# Point defects in crystals that contain lutetium: maximum gap near the Fermi level, change in volume per atom and distance to the site's neighbours

All of the numbers in the following table come from calculations with PBEsol, run in GPAW. They give the maximum gap near the Fermi level, change in volume per atom and distance to the site's neighbours of 7 point defects in crystals that contain lutetium.

```
crystal    crystal structure                                                                defect  max. gap near the Fermi level (eV)  change in volume (%)  mean distance to neighbours (Å)
LuSF                    R-3m                                                              12.5% Zr                                 1.6                  −1.6                           2.5953
Lu2MgS4               spinel                                            Au-doped, cell of 28 atoms                                 1.2                  −0.3                           2.4698
LaLuO3                  Pnma                                                              8.33% Cl                                 3.7                   6.8                           2.7426
LuScTi2O7                 C2                                                                 25% V                                 2.7                  −0.7                           1.8100
LuYTa2O8                  C2                                                               12.5% F                                 3.4                   1.0                           2.1134
Lu2O3                  P-3m1  Pb-doped, −1.5% biaxial strain in the (0001) plane, cell of 30 atoms                                 2.9                   1.3                           2.4233
LuBO3                   R-3c                                                                25% Zn                                 3.7                   3.8                           1.8229
```

There is a clear trend between the maximum gap near the Fermi level and the change in volume per atom. On the whole, the crystals with a larger maximum gap near the Fermi level also show a larger change in volume per atom. The comparison of LuSF with 12.5% Zr with Au-doped Lu2MgS4 goes against the trend. Although LuSF with 12.5% Zr has the larger maximum gap near the Fermi level of the two, 1.6 eV rather than 1.2 eV, its change in volume per atom is smaller: −1.6 % against −0.3 %.